**Crystals of three elements and their minimum optical phonon frequency, bulk modulus and volume per atom**

We consider 17 crystals of three elements. Their minimum optical phonon frequency, bulk modulus and volume per atom were calculated with UPET at the PET-OMat-S level and are listed below.

| crystal | min. optical phonon at Γ (cm⁻¹) | bulk modulus (GPa) | volume per atom (Å³) |
|---|---|---|---|
| Nb3MoN4 (Pmm2) | 174.30 | 328.6 | 10.9 |
| NiRuSi2 (P4mm) | 152.95 | 195.1 | 12.5 |
| NiCuRu2 (Pmmm) | 106.33 | 226.4 | 12.7 |
| TiAl2Ni (Pmc2_1) | 90.80 | 121.2 | 14.4 |
| Co3RuSi8 (R-3m) | 85.48 | 158.6 | 13.4 |
| YAlPt (P-62m) | 78.69 | 106.3 | 19.9 |
| Sr2ZnP2 (Ibam) | 76.17 | 48.4 | 25.4 |
| Hf2W3Si10 (C2/m) | 73.60 | 171.7 | 14.6 |
| HfWO5 (Pmc2_1) | 57.05 | 46.0 | 17.8 |
| Al4CuAg (Cmmm) | 56.82 | 78.0 | 17.9 |
| NiAuSn2 (R3) | 49.83 | 92.0 | 20.4 |
| Ba2MnO3 (C2/c) | 49.51 | 64.5 | 19.0 |
| Al4GaAs5 (R3m) | 47.13 | 65.4 | 23.6 |
| CaTiCo10 (P6/mmm) | 35.07 | 139.1 | 13.1 |
| Cd5Te2S3 (I-4m2) | 29.71 | 44.3 | 29.9 |
| Sn3TeSe2 (P-3m1) | −35.28 | 44.2 | 29.4 |
| BaHfSb2 (I4/mmm) | −97.47 | 39.9 | 32.3 |

The volume per atom is largest for BaHfSb2, at 32.3 Å³, and smallest for Nb3MoN4, at 10.9 Å³. As the volume per atom increases, the bulk modulus mostly decreases. NiAuSn2 and HfWO5 form an exception: with volume per atom values of 20.4 Å³ and 17.8 Å³, the bulk modulus of NiAuSn2 (92.0 GPa) is higher than that of HfWO5 (46.0 GPa). Of the crystals in the table, 3 contain ruthenium. Their mean volume per atom is 12.9 Å³, and that of the others 20.6 Å³. Where the table gives a negative phonon frequency, the frequency is in fact imaginary, and the structure as given is therefore not stable.